Table of net spin moments per atom for crystals of three elements

For 12 crystals of three elements, the table gives the net spin moments per atom as calculated in VASP at the BLYP level. These calculations start from structures relaxed with PBE. The mean atomic mass is not a calculated result. It follows directly from the formula.

\begin{tabular}{lrrr}
\hline
crystal & structure & mean atomic mass (u) & net moment per atom (μB) \\
\hline
NbVO4 & I-4m2 & 34.64 & 0.3 \\
NbVO4 & Pmma & 34.64 & 0.3 \\
Cr2MoN3 & P-62c & 40.33 & 0.2 \\
HfMo3O8 & Immm & 49.53 & 0.5 \\
CrHI & P6\_3/mmc & 59.97 & 1.3 \\
CaMnSe2 & I4\_1/amd & 63.24 & 0.0 \\
CoNi6Pt & P4/mmm & 75.77 & 0.7 \\
NbVSe4 & Pmma & 76.62 & 0.3 \\
Mn2TeSe & P-6m2 & 79.11 & 0.0 \\
Fe3Co2Pt & Cmmm & 80.08 & 2.0 \\
CsMn2Bi2 & I4/mmm & 132.15 & 1.6 \\
CuHg2Ru & P4/mmm & 141.45 & 0.2 \\
\hline
\end{tabular}

With a mean atomic mass of 79.11 u for Mn2TeSe and 80.08 u for Fe3Co2Pt, the two are close, yet their net spin moments per atom differ: 0.0 μB against 2.0 μB. Sorting the rows by mean atomic mass leaves the net spin moment per atom without any recognisable pattern. Averaged over the 3 crystals that contain selenium, the net spin moment per atom is 0.1 μB. For the rest it is 0.8 μB.